## Calculated change in volume per atom, distance to the site's neighbours and substitution energy of fluorine-doped crystals

This table gives 6 fluorine-doped crystals and their change in volume per atom, distance to the site's neighbours and substitution energy. All values come from PBE calculations run in the unnamed plane-wave code.

```
crystal	crystal structure	defect	change in volume (%)	mean distance to neighbours (Å)	substitution energy (eV)
ZrTiPb2O6	P4mm	F-doped, cell of 40 atoms	-1.315	2.10	-0.30
Zr3CN	R3c	F-doped, cell of 30 atoms	0.358	2.41	-2.31
SnSO	P2_13	F-doped, cell of 48 atoms	1.617	2.35	-1.17
TiMo7N8	P3m1	F-doped, cell of 32 atoms	1.638	2.37	-0.15
ScInSiGeO7	P1	F-doped, cell of 33 atoms	2.419	1.83	0.88
Cu2O	Pn-3m	F-doped, cell of 24 atoms	3.266	2.04	1.10
```

Most crystals with a higher substitution energy also show a larger change in volume per atom. Compare F-doped ZrTiPb2O6 and F-doped Zr3CN. The substitution energy is -0.30 eV for F-doped ZrTiPb2O6 and -2.31 eV for F-doped Zr3CN. The change in volume per atom is -1.315 % for F-doped ZrTiPb2O6 and 0.358 % for F-doped Zr3CN. So F-doped ZrTiPb2O6 has the higher substitution energy but the smaller change in volume per atom.

Only neutral defects are considered. The pure elements serve as the source and sink of the exchanged atoms.